### Calculated electron affinity and minimum direct gap for a set of films that contain sulfur

The following table reports calculated values of the electron affinity and minimum direct gap for 16 films that contain sulfur, obtained at the HSE06@PBE level in GPAW. All crystals were first relaxed at the LDA level, and these structures were then used throughout.

<table>
<tr><th>crystal</th><th>crystal structure</th><th>film</th><th>electron affinity (eV)</th><th>minimum direct gap (eV)</th></tr>
<tr><td>K2PtS2(010)</td><td>Immm</td><td>13.7 Å</td><td>3.1</td><td>2.32</td></tr>
<tr><td>Pb2SeS(11-20)</td><td>R3m</td><td>6.3 Å</td><td>3.9</td><td>1.32</td></tr>
<tr><td>K2S(111)</td><td>antifluorite</td><td>16.6 Å</td><td>0.9</td><td>3.22</td></tr>
<tr><td>Mg2SeS(11-20)</td><td>R3m</td><td>18.2 Å</td><td>3.0</td><td>3.90</td></tr>
<tr><td>ZrSnS4(110)</td><td>Imma</td><td>5.1 Å</td><td>4.7</td><td>1.91</td></tr>
<tr><td>Zn2SeS(11-20)</td><td>P3m1</td><td>3.8 Å</td><td>2.8</td><td>3.95</td></tr>
<tr><td>MgCdS2(11-20)</td><td>P3m1</td><td>8.1 Å</td><td>3.4</td><td>3.60</td></tr>
<tr><td>PbS(001)</td><td>rock salt</td><td>14.6 Å</td><td>3.3</td><td>1.02</td></tr>
<tr><td>Ag3AuS2(0001)</td><td>R32</td><td>8.2 Å</td><td>4.7</td><td>1.99</td></tr>
<tr><td>MgZn2S3(010)</td><td>Cm</td><td>5.7 Å</td><td>2.8</td><td>3.81</td></tr>
<tr><td>MgS(10-10)</td><td>P6_3mc</td><td>3.4 Å</td><td>2.3</td><td>4.69</td></tr>
<tr><td>ZrPbS3(010)</td><td>Pnma</td><td>5.6 Å</td><td>3.5</td><td>2.61</td></tr>
<tr><td>La2S3(010)</td><td>Pnma</td><td>6.1 Å</td><td>2.5</td><td>3.07</td></tr>
<tr><td>Na2S(110)</td><td>antifluorite</td><td>11.3 Å</td><td>2.1</td><td>3.41</td></tr>
<tr><td>MgHgS2(11-20)</td><td>R3m</td><td>6.1 Å</td><td>3.7</td><td>2.81</td></tr>
<tr><td>ZnS(10-10)</td><td>P6_3mc</td><td>4.3 Å</td><td>3.7</td><td>1.87</td></tr>
</table>

The data suggest that the electron affinity is generally smaller in crystals whose minimum direct gap is larger. A counterexample is provided by Zn2SeS(11-20), whose minimum direct gap is larger than that of K2S(111) (3.95 eV against 3.22 eV) while its electron affinity is larger (2.8 eV against 0.9 eV). A similar exception appears for Ag3AuS2(0001) and PbS(001). Here Ag3AuS2(0001) shows the larger minimum direct gap (1.99 eV versus 1.02 eV), and yet the electron affinity of Ag3AuS2(0001), 4.7 eV, is larger than the 3.3 eV obtained for PbS(001).